The table below lists the minimum optical phonon frequency and maximum zone-centre phonon frequency without LO shift of 15 crystals that contain cadmium, all calculated with PET-OMat-S in UPET.

```
crystal              min. optical phonon at Γ (cm⁻¹)  max. phonon at Γ, no LO shift (cm⁻¹)
Mg2CdCu3O6 (P3m1)                             −186.5                                   497
Mg2CdHg3O6 (P3m1)                             −114.3                                   448
Cd2Sn2TeS3 (Pmmm)                              −86.5                                   216
CdPb2Te2Se (I4/mmm)                            −76.0                                   156
Cd3Pb3Se4S2 (P4mm)                             −75.1                                   236
Mg3Cd3P4 (P-42m)                               −68.8                                   323
InCd3As2P (P-6m2)                              −50.9                                   302
Cd3Te2Se (P-3m1)                               −33.7                                   125
Mg3Cd3Sb4 (P-42m)                              −31.6                                   230
Mg4Cd4Te7Se (P3m1)                              30.8                                   258
CdSn2Te2Se (P2_1/m)                             32.0                                   138
Na4Cd2CS2 (P4/mmm)                              36.0                                   301
MgCd3 (P6_3/mmc)                                53.0                                   184
Mg2CdSe3 (P-3m1)                                58.4                                   301
CdCu4O5 (Cm)                                    59.9                                   451
```

Of all entries, CdCu4O5 shows the highest minimum optical phonon frequency and Mg2CdCu3O6 the lowest. Within this table, the minimum optical phonon frequency and the maximum zone-centre phonon frequency without LO shift show no clear relation to each other.

A negative entry in this table of phonon frequencies should be read as an imaginary frequency. Such a frequency indicates that the structure is not stable in this form.